Computed volume per atom and density for crystals that contain vanadium

The table lists the volume per atom and density of 17 crystals that contain vanadium. All values come from calculations with r2SCAN in the unnamed plane-wave code.

```json
[
  {"crystal": "Ta5V (Cmmm)", "volume per atom (Å³)": 17.329, "density (g/cm³)": 15.3},
  {"crystal": "Ta3VN4 (P-6m2)", "volume per atom (Å³)": 10.265, "density (g/cm³)": 13.1},
  {"crystal": "Ta5VN6 (Cm)", "volume per atom (Å³)": 11.035, "density (g/cm³)": 13.0},
  {"crystal": "TaNbVC2 (R3m)", "volume per atom (Å³)": 11.946, "density (g/cm³)": 9.7},
  {"crystal": "HfV2 (cubic Laves)", "volume per atom (Å³)": 16.148, "density (g/cm³)": 9.6},
  {"crystal": "VCrNi8 (P4/m)", "volume per atom (Å³)": 10.632, "density (g/cm³)": 8.9},
  {"crystal": "TiTaVC2 (R3m)", "volume per atom (Å³)": 11.576, "density (g/cm³)": 8.7},
  {"crystal": "VMoN (Imma)", "volume per atom (Å³)": 11.169, "density (g/cm³)": 8.0},
  {"crystal": "ZrNb2VN4 (P3m1)", "volume per atom (Å³)": 10.457, "density (g/cm³)": 7.6},
  {"crystal": "Nb2V2SiGe (P4mm)", "volume per atom (Å³)": 14.990, "density (g/cm³)": 7.2},
  {"crystal": "ZrV2CN2 (P3m1)", "volume per atom (Å³)": 9.933, "density (g/cm³)": 6.5},
  {"crystal": "VN (P-62m)", "volume per atom (Å³)": 9.186, "density (g/cm³)": 5.9},
  {"crystal": "V5SiB2 (I4/mcm)", "volume per atom (Å³)": 11.067, "density (g/cm³)": 5.7},
  {"crystal": "TiTaVAl5 (P4/mmm)", "volume per atom (Å³)": 15.477, "density (g/cm³)": 5.6},
  {"crystal": "VSbO4 (I-4m2)", "volume per atom (Å³)": 12.203, "density (g/cm³)": 5.4},
  {"crystal": "TiVSi4 (F222)", "volume per atom (Å³)": 13.197, "density (g/cm³)": 4.4},
  {"crystal": "CaVO3 (Pnma)", "volume per atom (Å³)": 10.568, "density (g/cm³)": 4.4}
]
```

The density and the volume per atom show no clear relation in this table. The mean atomic mass divided by the volume per atom gives the density. The factor 1.6605 converts from u per Å³ to g/cm³. The table places Ta5V at the top in volume per atom with 17.329 Å³ and VN at the bottom with 9.186 Å³. Among the crystals that contain nitrogen, 6 in number, the volume per atom averages 10.341 Å³. Among the rest it averages 13.194 Å³.